For 10 crystals of space group I4/mmm we give the maximum zone-centre phonon frequency without LO shift, minimum optical phonon frequency and volume per atom. All values were computed with PBEsol using VASP 6.6.1.

```
crystal,"max. phonon at Γ, no LO shift (cm⁻¹)",min. optical phonon at Γ (cm⁻¹),volume per atom (Å³)
TiNb2N3,594,125,10.128
ZrNi2Si2,501,172,13.425
LaOs2Si2,400,119,17.503
Ba2HfS4,374,40,26.579
Na4I2O,366,51,24.349
ScGa2Ni2,278,121,14.643
V2Ga,269,217,13.469
NiCuSn,236,98,14.420
TiPd2,214,142,14.896
CuAu2,200,77,15.142
```

There is a general tendency for the minimum optical phonon frequency to decrease as the volume per atom increases. Compare V2Ga with TiNb2N3: the volume per atom is 13.469 Å³ and 10.128 Å³ respectively, so V2Ga has the larger volume per atom, yet its minimum optical phonon frequency is higher (217 cm⁻¹ against 125 cm⁻¹). At 26.579 Å³, the volume per atom of Ba2HfS4 is the largest in the table. That of TiNb2N3, 10.128 Å³, is the smallest.